Results for crystals that contain aluminium: basal-plane phonon-limited resistivity at 300 K, electron mean free path at 300 K, formation energy and elastic constant C12

The following table holds basal-plane phonon-limited resistivity at 300 K, electron mean free path at 300 K, formation energy and elastic constant C12 of 6 crystals that contain aluminium, as computed with r2SCAN in the unnamed plane-wave code.

\begin{tabular}{lrrrrr}
\hline
crystal & structure & basal-plane phonon-limited resistivity at 300 K (μΩ cm) & electron mean free path at 300 K (nm) & formation energy (eV/atom) & C12 (GPa) \\
\hline
TiAlCu2 & P4mm & 22.8 & 6.1 & -0.2151 & 121.5 \\
AlNiRh & P3m1 & 7.8 & 10.4 & -0.3680 & 121.8 \\
Al2CuIr & P4/mmm & 11.3 & 19.0 & -0.6357 & 133.3 \\
Al2NiRu & P4/mmm & 8.7 & 18.0 & -0.7438 & 137.8 \\
TaAlCoNi & P4mm & 16.9 & 7.7 & -0.3745 & 155.8 \\
Al3NiPtRh & P4mm & 12.8 & 16.3 & -0.9318 & 157.7 \\
\hline
\end{tabular}

The elastic constant C12 spans from 121.5 GPa for TiAlCu2 to 157.7 GPa for Al3NiPtRh. The table shows the formation energy mostly running against the elastic constant C12: higher elastic constant C12, lower formation energy. Not every pair follows the pattern. For TaAlCoNi and Al2CuIr, the elastic constants C12 are 155.8 GPa and 133.3 GPa, so TaAlCoNi has the higher elastic constant C12, yet the formation energies are -0.3745 eV/atom and -0.6357 eV/atom, and the formation energy of TaAlCoNi is the higher one.